Calculated elastic constant C12 and minimum optical phonon frequency of crystals of space group R3

The table lists the elastic constant C12 and minimum optical phonon frequency of 19 crystals of space group R3, which we calculate with MACE-MPA-0 in MACE.

| crystal | C12 (GPa) | min. optical phonon at Γ (cm⁻¹) |
|---|---|---|
| Mn2NiSnO6 | 153.43 | 144 |
| ScAl2InS6 | 69.18 | 91 |
| MgZnSi2O6 | 142.01 | 136 |
| ZnGeBi2O6 | 105.08 | 83 |
| BaCo2SbAsO8 | 62.13 | 44 |
| Mg2HfTiO6 | 122.00 | 160 |
| Li2NbAsO6 | 90.81 | 128 |
| NiIr3Si4 | 198.05 | 88 |
| AlFe2BiO6 | 128.76 | 105 |
| LaAlBi2O6 | 116.69 | 70 |
| Al2GeSnO6 | 146.67 | 109 |
| GaInBi2O6 | 123.80 | 86 |
| Ti2GaCuO6 | 163.59 | 77 |
| VCr2AlSe6 | 33.71 | 106 |
| Ni3Si4Ge | 369.95 | 10 |
| Y2ScAlO6 | 137.22 | 161 |
| In3BiO6 | 123.97 | 99 |
| Ga5SbAs4P2 | 42.43 | 47 |
| YScBi2O6 | 127.42 | 92 |

The elastic constant C12 and the minimum optical phonon frequency show no clear relation in this table. For the 14 crystals that contain oxygen, we find a mean minimum optical phonon frequency of 107 cm⁻¹. The remaining crystals average 68 cm⁻¹.